We calculated the volume per atom and band gap of 6 crystals that contain aluminium with RPBE, using GPAW, and collect the results here. The column with the mean atomic mass needs no calculation, since it follows from the formula.

| crystal | structure | volume per atom (Å³) | band gap (eV) | mean atomic mass (u) |
|---|---|---|---|---|
| Al5GaAs6 | Pmm2 | 24.202 | 1.4 | 54.51 |
| LuAlGaN3 | Imm2 | 11.045 | 1.3 | 52.28 |
| Al4As3P | Pmm2 | 23.374 | 1.5 | 45.46 |
| Al6CoAg | P-6m2 | 16.463 | 0.0 | 41.09 |
| K2ZrAlBO6 | R3m | 15.421 | 3.4 | 27.56 |
| Al2O3 | R-3c | 9.032 | 5.6 | 20.39 |

The volume per atom and the mean atomic mass tend to move in the same direction here, so crystals with a larger volume per atom generally have a higher mean atomic mass. One exception is Al6CoAg, with a volume per atom of 16.463 Å³ and a mean atomic mass of 41.09 u, compared with LuAlGaN3, with a volume per atom of 11.045 Å³ and a mean atomic mass of 52.28 u. Its volume per atom is larger, but its mean atomic mass is lower.